**Record of mean nearest-neighbour distance and band gap for films with (100) faces**

Below: mean nearest-neighbour distance and band gap for 9 films with (100) faces, as calculated with r2SCAN+D3(BJ)-ATM in the unnamed plane-wave code.

| crystal | crystal structure | film | mean nearest-neighbour distance (Å) | band gap (eV) |
|---|---|---|---|---|
| TiGe2(100) | Fddd | 6.2 Å | 2.5344 | 0.000 |
| HfTiSi3Ge(100) | C2 | 8.6 Å | 2.5220 | 0.000 |
| SrAlGaSe4(100) | P4/nbm | 7.7 Å | 2.5067 | 2.896 |
| AgSbS(100) | Pnma | 18.5 Å | 2.4549 | 0.396 |
| AlGa2As3(100) | Imm2 | 8.0 Å | 2.4266 | 1.352 |
| Ag2S3(100) | Fdd2 | 12.0 Å | 2.2235 | 1.185 |
| SrHfO3(100) | Pnma | 8.7 Å | 2.1036 | 4.126 |
| HfO2(100) | P4_2/nmc | 14.4 Å | 2.0312 | 4.362 |
| BiVO4(100) | I4_1/amd | 11.0 Å | 1.8044 | 2.754 |

- In most cases, a crystal with a larger mean nearest-neighbour distance showed a smaller band gap.
- One case ran the other way: SrAlGaSe4(100), with the larger mean nearest-neighbour distance (2.5067 Å against 2.2235 Å for Ag2S3(100)), had a band gap of 2.896 eV, larger than the 1.185 eV of Ag2S3(100).
- The band gap of TiGe2(100) (0.000 eV) differed clearly from that of SrAlGaSe4(100) (2.896 eV), even though their mean nearest-neighbour distance was nearly equal (2.5344 Å and 2.5067 Å).
- Of the crystals in the table, TiGe2(100) had the largest mean nearest-neighbour distance (2.5344 Å) and BiVO4(100) the smallest mean nearest-neighbour distance (1.8044 Å).